Computed density, Poisson's ratio and elastic constant C12 of crystals of two elements

We calculated the density, Poisson's ratio and elastic constant C12 of 11 crystals of two elements with PET-MAD-S 1.6 in UPET, and the table collects the results.

```
crystal,structure,density (g/cm³),Poisson's ratio,C12 (GPa)
LiMg7,Im-3m,1.67,0.283,33
ScC,rock salt,3.68,0.295,82
MgTe,wurtzite,3.73,0.330,27
SnS2,Fd-3m,4.29,0.249,35
Sc3Ru2,P6_3/m,5.65,0.370,83
GeSn,rock salt,6.64,0.284,14
PdTe2,Pa-3,7.92,0.391,58
AuGe2,fluorite,9.25,0.424,82
ZnPd,CsCl type,10.23,0.407,132
YPt3,Cu3Au type,16.16,0.306,116
Pt5Rh,P4/mmm,19.73,0.399,173
```

- The highest elastic constant C12 belongs to Pt5Rh, at 173 GPa. The lowest belongs to GeSn, at 14 GPa.
- Comparing any two crystals, the one with the higher density usually has the higher elastic constant C12 too.
- The tendency does not hold for GeSn and ScC. Although GeSn has the higher density, 6.64 g/cm³ compared with 3.68 g/cm³, its elastic constant C12 of 14 GPa is lower than the 82 GPa of ScC.